**Crystals of space group C2/c and their volume per atom and density**

The table lists the volume per atom and density of 11 crystals of space group C2/c, calculated with PBEsol in VASP. Of the quantities in the table, the mean atomic mass alone is fixed by the formula and is not a calculated result.

| crystal | mean atomic mass (u) | volume per atom (Å³) | density (g/cm³) |
|---|---|---|---|
| Rb | 85.47 | 90.26 | 1.57 |
| La | 138.91 | 33.52 | 6.88 |
| Tl | 204.38 | 28.66 | 11.84 |
| In | 114.82 | 25.61 | 7.45 |
| BaC2 | 53.78 | 22.82 | 3.91 |
| H2CBr2 | 34.77 | 18.73 | 3.08 |
| Ga | 69.72 | 17.96 | 6.45 |
| Al | 26.98 | 17.33 | 2.58 |
| F | 19.00 | 14.92 | 2.11 |
| Ba4ZrHf3O12 | 68.40 | 14.42 | 7.88 |
| B | 10.81 | 6.64 | 2.70 |

Mean atomic mass and volume per atom are positively correlated in this set: crystals whose mean atomic mass is higher mostly have a larger volume per atom. This does not apply to every pair. Tl has a higher mean atomic mass than Rb (204.38 u and 85.47 u) and nevertheless a smaller volume per atom (28.66 Å³ and 90.26 Å³). The tendency is also not followed by Ga relative to BaC2. The mean atomic mass is higher for Ga (69.72 u) than for BaC2 (53.78 u), whereas the volume per atom is smaller for Ga (17.96 Å³) than for BaC2 (22.82 Å³).